# Computed surface energy and work function across films with (010) faces

For 11 films with (010) faces, the table gives the surface energy and work function. These are calculated values, obtained with PBEsol in VASP.

| crystal | crystal structure | film | surface energy (J/m²) | work function (eV) |
|---|---|---|---|---|
| Ru2P(010) | Pnma | 5.8 Å | 2.4 | 4.97 |
| PtTeSe(010) | P2_1/m | 9.8 Å | 1.0 | 4.96 |
| PdSeS(010) | P2_1/c | 8.5 Å | 0.6 | 4.79 |
| NiPtGe2(010) | Pmc2_1 | 6.0 Å | 1.9 | 4.78 |
| TaMo(010) | Cmmm | 11.5 Å | 2.8 | 4.75 |
| CuAg2Sn(010) | Pm | 16.0 Å | 0.8 | 4.52 |
| TaNbP4(010) | Cm | 4.9 Å | 2.2 | 4.43 |
| AlSb(010) | Cm | 8.0 Å | 0.3 | 4.41 |
| CrF2(010) | P2_1/c | 6.9 Å | 0.9 | 4.32 |
| ZrHfCN(010) | P2_1/m | 9.7 Å | 3.4 | 3.26 |
| Ca3Au(010) | Pnma | 4.9 Å | 0.6 | 2.56 |

In this table the work function and the surface energy show no clear relation to each other. Of all entries, Ru2P(010) has the largest work function (4.97 eV) and Ca3Au(010) has the smallest work function (2.56 eV).